Calculated Debye temperature, Young's modulus and heat capacity at 300 K for crystals of two elements

Calculated Debye temperature, Young's modulus and heat capacity at 300 K of 15 crystals of two elements. Method PET-OMAD-S, program UPET.

| crystal | structure | elastic Debye temperature (K) | Young's modulus (GPa) | isobaric heat capacity at 300 K (J/(K·mol of atoms)) |
|---|---|---|---|---|
| KBi2 | cubic Laves | 131 | 31.60 | 25.86 |
| Sr2Ge | Pnma | 230 | 50.41 | 24.83 |
| Mg3Sb2 | C2/m | 246 | 50.92 | 24.22 |
| Ge5Sn3 | P-43m | 237 | 65.34 | 23.71 |
| YHg | CsCl type | 189 | 70.63 | 25.24 |
| Ca2As | I4/mmm | 344 | 75.41 | 24.78 |
| Li3N | P6_3/mmc | 883 | 123.73 | 18.42 |
| ScRh | CsCl type | 340 | 134.75 | 23.75 |
| TiGa3 | I4/mmm | 414 | 167.66 | 24.06 |
| RuSe2 | Pnnm | 393 | 194.61 | 23.33 |
| VAl3 | I4/mmm | 661 | 216.80 | 22.01 |
| VPd2 | Immm | 402 | 233.49 | 23.86 |
| BAs | zinc blende | 624 | 254.72 | 17.41 |
| RuP2 | Pnnm | 582 | 286.20 | 20.99 |
| W2Mo | I4/mmm | 348 | 296.64 | 23.77 |

Where heat capacity at 300 K is higher, Debye temperature is mostly lower. For TiGa3 the heat capacity at 300 K is higher than for Ge5Sn3 (24.06 J/(K·mol of atoms), 23.71 J/(K·mol of atoms)), but the Debye temperature is higher (414 K, 237 K).